# Data brief: outward shift of the neighbours, defect formation energy and maximum shift of a host atom of point defects in crystals that contain indium

This brief covers 9 point defects in crystals that contain indium. For each, it gives outward shift of the neighbours, defect formation energy and maximum shift of a host atom. The values come from PET-OMAD-S calculations run in UPET.

| crystal | crystal structure | defect | mean outward shift of neighbours (Å) | defect formation energy (eV) | max. shift of a host atom (Å) |
|---|---|---|---|---|---|
| GaInAs2 | P-4m2 | Ga-on-As antisite, cell of 32 atoms | −0.040 | 1.66 | 0.23 |
| AlGa3In3Sb7 | R3m | In-on-Ga antisite (site 2 of 3), cell of 42 atoms | 0.126 | 0.06 | 0.16 |
| AlInSbN | P3m1 | Sb-on-Al antisite, cell of 36 atoms | −0.044 | 1.82 | 0.29 |
| InAgAu3 | P3m1 | In-on-Au antisite (next to 3 Ag, 6 Au and 2 In), cell of 30 atoms | 0.050 | −0.07 | 0.56 |
| Y3InP4 | Pm-3m | P vacancy (next to 2 In and 4 Y), cell of 31 atoms | 0.086 | 1.77 | 0.12 |
| YIn3 | Cu3Au type | Y vacancy, cell of 31 atoms | −0.092 | 0.40 | 0.09 |
| AlInSe3 | R3c | In vacancy, cell of 29 atoms | −0.169 | 3.45 | 0.28 |
| Mg5In | P-62m | In-on-Mg antisite (next to 2 In and 10 Mg), cell of 36 atoms | 0.002 | 0.13 | 0.06 |
| Nb3In | Pm-3n | In vacancy, cell of 31 atoms | −0.076 | 3.09 | 0.08 |

The outward shift of the neighbours spans from −0.169 Å for the In vacancy in AlInSe3 to 0.126 Å for the In-on-Ga antisite in AlGa3In3Sb7. Sorting by defect formation energy roughly reverses the order by outward shift of the neighbours. The crystals with a higher defect formation energy mostly show a smaller outward shift of the neighbours. Not every pair fits. For the Sb-on-Al antisite in AlInSbN, the defect formation energy is 1.82 eV, higher than the 0.40 eV of the Y vacancy in YIn3. Its outward shift of the neighbours of −0.044 Å is larger than the −0.092 Å of the Y vacancy in YIn3.

The defect energies are for neutral defects. Atoms are exchanged with the pure elements.